Here we turn to 12 point defects in crystals that contain sulfur, whose defect formation energy, gap between filled and empty levels and maximum shift of a host atom were calculated with LDA. All calculations were made in SIESTA, and the table below sets out the results.

```
crystal,crystal structure,defect,defect formation energy (eV),gap between filled and empty levels (eV),max. shift of a host atom (Å)
Ge2SeS,–,"S-on-Se antisite, sheet, cell of 36 atoms",-0.384,1.099,0.10
Mg3Cd3Te2S4,Pm,"Cd-on-Mg antisite (site 1 of 3), cell of 48 atoms",1.516,1.028,0.07
SnS2,CdI2 type,"S-on-Sn antisite, cell of 27 atoms",0.599,0.789,0.11
Pt3Se5S,–,"Pt vacancy (next to 2 S and 4 Se), sheet, cell of 26 atoms",2.973,0.346,2.14
CrCuS2,R3m,"S-on-Cu antisite, +3% biaxial strain in the (0001) plane, cell of 28 atoms",0.629,0.153,0.49
HgS,wurtzite,"Hg-on-S antisite, cell of 36 atoms",3.601,0.117,0.69
Mo2SeS3,Pmn2_1,"S vacancy (site 3 of 3), cell of 23 atoms",3.818,0.085,0.06
Ge2SnS3,P3m1,"Ge vacancy (site 2 of 2), cell of 23 atoms",0.713,0.000,0.17
TiSnSeS3,P3m1,"S-on-Sn antisite, cell of 24 atoms",1.902,0.000,0.11
PbS,rock salt,"Pb vacancy, cell of 31 atoms",1.263,0.000,0.07
ZrSn3S8,C2/m,"S vacancy (site 1 of 4), cell of 23 atoms",1.954,0.000,0.57
HfS2,CdI2 type,"Li interstitial, −1% biaxial strain in the (0001) plane, cell of 28 atoms",-1.841,0.000,0.22
```

The highest defect formation energy in the table belongs to the S vacancy in Mo2SeS3 (3.818 eV), the lowest to the Li interstitial in HfS2 (-1.841 eV). If one sorts the table by defect formation energy, the gap between filled and empty levels shows no clear pattern along the list.